Calculations with LDA in ABINIT 10.8.3 give the density and volume per atom of the 12 crystals that contain gallium collected in the table. The mean atomic mass follows from the formula of each crystal and is not among the calculated results.

| crystal | mean atomic mass (u) | density (g/cm³) | volume per atom (Å³) |
|---|---|---|---|
| GaSb (I-4m2) | 96 | 7.14 | 22.2 |
| GaAs (Imm2) | 72 | 6.74 | 17.8 |
| GaAs (wurtzite) | 72 | 5.47 | 21.9 |
| Ga2AsP (R3m) | 61 | 4.91 | 20.8 |
| GaP (wurtzite) | 50 | 4.28 | 19.5 |
| GaP (zinc blende) | 50 | 4.27 | 19.6 |
| GaN (P6_3mc) | 42 | 6.55 | 10.6 |
| GaN (wurtzite) | 42 | 6.30 | 11.0 |
| GaN (zinc blende) | 42 | 6.30 | 11.0 |
| GaAlP2 (P-4m2) | 40 | 3.32 | 19.8 |
| Ga2O3 (C2/m) | 37 | 6.08 | 10.2 |
| GaAlN2 (P3m1) | 31 | 4.87 | 10.6 |

The largest volume per atom in the table belongs to GaSb, at 22.2 Å³, and the smallest to Ga2O3, at 10.2 Å³. On the whole, the volume per atom is larger where the mean atomic mass is higher, though the tendency is not without exceptions.

The tendency has exceptions. One is GaAs (Imm2), which has a higher mean atomic mass than GaAlP2 (72 u against 40 u) but a volume per atom of 17.8 Å³, smaller than the 19.8 Å³ of GaAlP2. Averaged over the 4 crystals that contain nitrogen, the volume per atom is 10.8 Å³. Over the remaining crystals it is 19.0 Å³.